Calculated substitution energy and distance to the site's neighbours for point defects in crystals that contain antimony

The table holds the substitution energy and distance to the site's neighbours of 12 point defects in crystals that contain antimony. All values are my own calculations with MACE-MPA-0, run in MACE.

\begin{tabular}{lrrrr}
\hline
crystal & crystal structure & defect & substitution energy (eV) & mean distance to neighbours (Å) \\
\hline
In2SbP & R3m & Si-doped, cell of 28 atoms & 1.19 & 2.4499 \\
Al3Ga3SbAs5 & P3m1 & Zn-doped, cell of 48 atoms & 0.76 & 2.5048 \\
AgSbS & Pnma & P-doped, cell of 24 atoms & 0.68 & 2.4503 \\
Al2SbP & R3m & Si-doped, cell of 28 atoms & 0.53 & 2.4179 \\
TiSb2 & I4/mcm & Ga-doped, cell of 24 atoms & 0.52 & 2.9218 \\
Cu2Sb & P4/nmm & P-doped, cell of 24 atoms & 0.30 & 2.6108 \\
BaCaSb4 & Pm & Cd-doped, cell of 24 atoms & 0.14 & 2.9958 \\
Al2In5Sb3As4 & R3m & Ga-doped, cell of 42 atoms & 0.09 & 2.6835 \\
AlIn2Sb3 & I-4m2 & Ga-doped, cell of 30 atoms & -0.01 & 2.7232 \\
Zr10Al3Sb3 & P-62m & Ga-doped, cell of 32 atoms & -0.39 & 3.0423 \\
GaIn2Sb2As & P3m1 & Se-doped, cell of 24 atoms & -0.62 & 2.7450 \\
SrHfSb4 & Aem2 & Sc-doped, cell of 24 atoms & -0.86 & 3.1346 \\
\hline
\end{tabular}

In this set the distance to the site's neighbours is smallest for Si-doped Al2SbP (2.4179 Å) and largest for Sc-doped SrHfSb4 (3.1346 Å). There is a tendency for the substitution energy to be lower in crystals whose distance to the site's neighbours is larger, but it does not hold for every pair.

Compare Ga-doped TiSb2 with Ga-doped Al2In5Sb3As4: the first has the larger distance to the site's neighbours (2.9218 Å against 2.6835 Å) and still the higher substitution energy (0.52 eV against 0.09 eV). Another case that does not fit is Zn-doped Al3Ga3SbAs5 compared with Si-doped Al2SbP. The distance to the site's neighbours of Zn-doped Al3Ga3SbAs5 is larger (2.5048 Å for Zn-doped Al3Ga3SbAs5, 2.4179 Å for Si-doped Al2SbP), while its substitution energy is higher (0.76 eV for Zn-doped Al3Ga3SbAs5, 0.53 eV for Si-doped Al2SbP).

All defects here are neutral. Their energies refer to exchanging atoms with the pure elements.